# Data for crystals that contain hafnium: density and volume per atom

In the table below, 12 crystals that contain hafnium are listed together with their density and volume per atom, which were calculated with PBE using CP2K.

```json
[
  {"crystal": "CaMgHfGe2 (Cmmm)", "density (g/cm³)": 6.034, "volume per atom (Å³)": 21.36},
  {"crystal": "HfMo2SnS8 (C2/m)", "density (g/cm³)": 4.705, "volume per atom (Å³)": 21.93},
  {"crystal": "HfO2 (P6_222)", "density (g/cm³)": 4.761, "volume per atom (Å³)": 24.47},
  {"crystal": "Sc3ZrHf2FeTe2 (Amm2)", "density (g/cm³)": 7.730, "volume per atom (Å³)": 21.34},
  {"crystal": "MgHfCu2O4 (P-3m1)", "density (g/cm³)": 6.149, "volume per atom (Å³)": 13.29},
  {"crystal": "Zr3HfS8 (Pm)", "density (g/cm³)": 4.768, "volume per atom (Å³)": 20.57},
  {"crystal": "Sr2HfSnO6 (I4/m)", "density (g/cm³)": 6.780, "volume per atom (Å³)": 13.92},
  {"crystal": "La4Hf3O12 (R-3)", "density (g/cm³)": 8.135, "volume per atom (Å³)": 13.78},
  {"crystal": "HfTaSiGe (Pmmm)", "density (g/cm³)": 11.035, "volume per atom (Å³)": 17.31},
  {"crystal": "ZrHf2NbS8 (P-4m2)", "density (g/cm³)": 5.479, "volume per atom (Å³)": 20.15},
  {"crystal": "ZrHfNbN3 (Imm2)", "density (g/cm³)": 9.673, "volume per atom (Å³)": 11.58},
  {"crystal": "HfTaSi (Pnma)", "density (g/cm³)": 12.128, "volume per atom (Å³)": 17.69}
]
```

For most entries, a larger volume per atom is accompanied by a lower density. An exception is found in HfTaSi and MgHfCu2O4: HfTaSi has the larger volume per atom of the two (17.69 Å³ against 13.29 Å³), yet its density is higher than that of MgHfCu2O4 (12.128 g/cm³ against 6.149 g/cm³).

HfTaSi is the denser of the two although its volume per atom is larger. This is explained by the heavier atoms of HfTaSi, with a mean atomic mass of 129.2 u against 49.2 u for MgHfCu2O4. Since density is the mean atomic mass divided by the volume per atom, the larger mass outweighs the larger volume. The tendency is also not followed by CaMgHfGe2 and Zr3HfS8. For CaMgHfGe2, the volume per atom (21.36 Å³) is larger than for Zr3HfS8 (20.57 Å³), but the density (6.034 g/cm³) is higher than for Zr3HfS8 (4.768 g/cm³). The higher density of CaMgHfGe2 compared with Zr3HfS8 results from the mean atomic mass alone: 77.6 u for CaMgHfGe2 against 59.1 u for Zr3HfS8. The volume per atom of CaMgHfGe2 is in fact larger, but density is mass per volume, and the difference in mass is the greater effect. Taken together, the 3 crystals that contain sulfur give a mean density of 4.984 g/cm³, the remaining ones a mean of 8.047 g/cm³.